# Calculated net spin moment per atom, density of states near the Fermi level and Fermi velocity for crystals that contain titanium

The table below lists the net spin moment per atom, density of states near the Fermi level and Fermi velocity of 9 crystals that contain titanium, all calculated with PBE in SIESTA. We did not relax the structures in this step. They had already been relaxed with PBEsol.

```
crystal   structure  net moment per atom (μB)  DOS within 0.2 eV of the Fermi level (states/eV per atom)  mean Fermi velocity (×10⁵ m/s)
TiNi2W       P4/mmm                      0.05                                                      0.904                             3.0
HfTiN2        P-6m2                      0.17                                                      0.592                             3.0
TiCu2Au      P4/mmm                      0.13                                                      0.773                             2.6
TiAu2        I4/mmm                      0.12                                                      0.559                             2.3
TiCo3    Cu3Au type                      0.59                                                      1.273                             2.3
TiVMnCo        P4mm                      0.22                                                      0.822                             2.4
TiAg2Au      P4/mmm                      0.28                                                      0.666                             3.2
TiCo         P4/nmm                      0.52                                                      1.063                             2.2
TiTaCu2      P4/mmm                      0.05                                                      1.089                             2.0
```

On average, the net spin moment per atom is 0.44 μB for the 3 crystals that contain cobalt and 0.13 μB for the rest. In this table we could not see any clear relation between the density of states near the Fermi level and the net spin moment per atom.